For 8 crystals of space group Pmm2, the minimum direct gap and density were calculated with PBE using VASP 6.6.1. The results are collected in the following table.

| crystal | minimum direct gap (eV) | density (g/cm³) |
|---|---|---|
| KLuZr2O6 | 3.92 | 5.43 |
| Ca2ScTaO6 | 3.06 | 4.93 |
| ScAl3N4 | 2.93 | 3.26 |
| ScTaPb2O6 | 2.78 | 8.61 |
| Ti2SnPb3O9 | 1.87 | 7.42 |
| Ba2ScTaO6 | 1.60 | 6.84 |
| Al2GaInN4 | 1.20 | 5.20 |
| YSc6GaN8 | 0.23 | 4.77 |

Of the crystals in the table, ScTaPb2O6 has the highest density at 8.61 g/cm³, and ScAl3N4 the lowest at 3.26 g/cm³. The minimum direct gap and the density do not appear to be related in any systematic way here.